**Computed mean nearest-neighbour distance and surface energy for films that contain aluminium**

Below are mean nearest-neighbour distance and surface energy of 11 films that contain aluminium, calculated with EAM using LAMMPS 22 Jul 2025.

| crystal | crystal structure | film | mean nearest-neighbour distance (Å) | surface energy (J/m²) |
|---|---|---|---|---|
| Al3Ag(111) | Cu3Au type | 9.3 Å | 2.8194 | 0.953 |
| AlAg(10-11) | R-3m | 5.1 Å | 2.7596 | 1.054 |
| Al4Ni(10-11) | R-3m | 7.3 Å | 2.6370 | 1.095 |
| TiAl(110) | P4/mmm | 8.0 Å | 2.8042 | 1.175 |
| ZrAl(11-20) | WC type | 6.1 Å | 2.9478 | 1.305 |
| Al3Ni(010) | C2/m | 6.9 Å | 2.5810 | 1.372 |
| Al2Cu(100) | C2/m | 11.9 Å | 2.6193 | 1.381 |
| Al2Cu3(001) | C2/m | 4.3 Å | 2.4812 | 1.536 |
| AlNi(11-20) | P3m1 | 8.2 Å | 2.4483 | 1.594 |
| TaAl(11-20) | WC type | 7.3 Å | 2.7362 | 1.605 |
| AlCu(100) | C2/m | 10.8 Å | 2.4818 | 1.610 |

A higher surface energy usually goes with a smaller mean nearest-neighbour distance. An exception: ZrAl(11-20) has a higher surface energy than AlAg(10-11) (1.305 J/m², 1.054 J/m²), and still its mean nearest-neighbour distance is larger (2.9478 Å, 2.7596 Å).